### Maximum gap near the Fermi level, distance to the site's neighbours and change in volume per atom of point defects in crystals that contain antimony, calculated

This memo covers 11 point defects in crystals that contain antimony. For each, maximum gap near the Fermi level, distance to the site's neighbours and change in volume per atom were calculated with PBEsol, using VASP.

```
crystal     crystal structure                      defect  max. gap near the Fermi level (eV)  mean distance to neighbours (Å)  change in volume (%)
BaSb2O6                 P-31m  Si-doped, cell of 27 atoms                                2.73                           1.7990                −3.602
ZrCoSb           half-Heusler   S-doped, cell of 24 atoms                                1.05                           2.5244                −2.007
Cs2AgSbCl6              Fm-3m   S-doped, cell of 30 atoms                                1.00                           2.4231                −1.802
Al3InSb4                P-43m                    6.25% Ge                                0.80                           2.5115                −1.435
Rb2KAu3Sb2               R-3m  Ba-doped, cell of 32 atoms                                0.76                           4.0089                −1.550
Al3SbAs2                 Imm2  Si-doped, cell of 30 atoms                                0.71                           2.4499                −1.747
AlSb                 wurtzite  Ti-doped, cell of 36 atoms                                0.48                           2.6960                 0.434
KMgSb                  P6_3mc  As-doped, cell of 24 atoms                                0.47                           2.6315                −2.112
Y2CoAgSb2                 R3m  Au-doped, cell of 24 atoms                                0.44                           2.8668                 0.072
Al2SbAs                 P-4m2                       5% Hg                                0.44                           2.6913                 0.578
Rb3Au3Sb2                R-3m  Co-doped, cell of 32 atoms                                0.35                           2.5079                −0.481
```

The change in volume per atom of Al2SbAs with 5% Hg is the largest in the set (0.578 %). The change in volume per atom of Si-doped BaSb2O6 is the smallest (−3.602 %). In most cases, a larger change in volume per atom goes with a smaller maximum gap near the Fermi level. An exception: Al3InSb4 with 6.25% Ge has a larger change in volume per atom than As-doped KMgSb (−1.435 %, −2.112 %), but a larger maximum gap near the Fermi level (0.80 eV, 0.47 eV). The same kind of exception occurs for Ti-doped AlSb and Co-doped Rb3Au3Sb2. Ti-doped AlSb has the larger change in volume per atom, 0.434 % compared with −0.481 %. Its maximum gap near the Fermi level, however, is larger, 0.48 eV compared with 0.35 eV. The 4 crystals that contain aluminium have a mean change in volume per atom of −0.543 %. The others average −1.640 %.